Computed transverse speed of sound, heat capacity at 300 K, bulk modulus and linear thermal expansion coefficient at 300 K in crystals of space group Cmmm

Calculations with PBEsol in VASP 6.6.1 give the transverse speed of sound, heat capacity at 300 K, bulk modulus and linear thermal expansion coefficient at 300 K of the 14 crystals of space group Cmmm listed here.

```
crystal,transverse speed of sound (km/s),isobaric heat capacity at 300 K (J/(K·mol of atoms)),bulk modulus (GPa),linear thermal expansion at 300 K (×10⁻⁶/K)
Al3Ag,2.6,24.5,93.1,20.0
SrCaRu4P4,3.4,22.9,93.1,18.0
SrLaCu4Si4,3.4,23.5,106.4,12.0
ScAlGa2N4,5.1,19.4,229.3,10.3
Al3Pt5,2.3,24.0,227.2,10.2
TiAl2,4.9,22.5,114.8,10.1
TaAl,2.6,23.2,166.6,7.3
LaYRu4Si4,3.3,22.6,151.4,6.7
VMo,3.1,23.5,241.2,6.0
NbMo,2.9,23.8,235.4,5.6
TaMo,2.5,24.2,246.0,5.6
NbMo3,3.3,23.7,255.2,5.1
Si3SnO8,5.6,15.8,261.1,4.9
Si3GeO8,6.3,15.0,277.8,4.5
```

Crystals with a larger linear thermal expansion coefficient at 300 K tend to have a lower bulk modulus. ScAlGa2N4 and LaYRu4Si4 go against this tendency. The linear thermal expansion coefficient at 300 K of ScAlGa2N4 is larger (10.3 ×10⁻⁶/K against 6.7 ×10⁻⁶/K), while its bulk modulus is higher: 229.3 GPa against 151.4 GPa. A mean linear thermal expansion coefficient at 300 K of 5.6 ×10⁻⁶/K is found for the 4 crystals that contain molybdenum, against 10.4 ×10⁻⁶/K for all other entries. Among these crystals, the linear thermal expansion coefficient at 300 K is largest for Al3Ag and smallest for Si3GeO8, at 20.0 ×10⁻⁶/K and 4.5 ×10⁻⁶/K respectively.